Degree of spin polarisation near the Fermi level and density of states near the Fermi level in crystals of four elements

For 14 crystals of four elements, we calculated the degree of spin polarisation near the Fermi level and density of states near the Fermi level with PBEsol, using GPAW 26.7.0. The results are collected in the table that follows. These calculations start from structures that had already been relaxed, using PBE rather than the method applied here.

```
crystal               degree of spin polarisation (%)  DOS within 0.2 eV of the Fermi level (states/eV per atom)
YHfFe2Co2 (Imm2)                                   38                                                       0.93
InCoAu2Sn (P3m1)                                   63                                                       1.07
V3GeS4O (P-6m2)                                    73                                                       0.63
NaLiMn2Se4 (Pm)                                   100                                                       0.42
NaLiMn2Te4 (Pm)                                    51                                                       0.47
Ti2Nb2Co5Ni (P4/mmm)                                8                                                       1.11
Al3CoPtRh (P4mm)                                   15                                                       0.45
NaLiMn2S4 (Pm)                                    100                                                       0.54
VGeSnC (P-4m2)                                     24                                                       0.62
NbFePb2O6 (Amm2)                                   59                                                       0.26
Al4Co2WMo (Pmm2)                                    6                                                       0.81
TaFeNiPt (P4mm)                                    47                                                       0.96
CoNiRu2Si4 (Pm)                                     1                                                       0.36
SrCaRu2O6 (I-42m)                                  26                                                       0.58
```

The crystals V3GeS4O and VGeSnC have nearly the same density of states near the Fermi level, 0.63 states/eV per atom and 0.62 states/eV per atom, yet their degree of spin polarisation near the Fermi level differs clearly: 73 % against 24 %. Among these crystals, no consistent link between the density of states near the Fermi level and the degree of spin polarisation near the Fermi level stands out. If we separate the 3 crystals that contain sodium from the rest, the mean degree of spin polarisation near the Fermi level comes to 84 % for that group and 33 % for the others.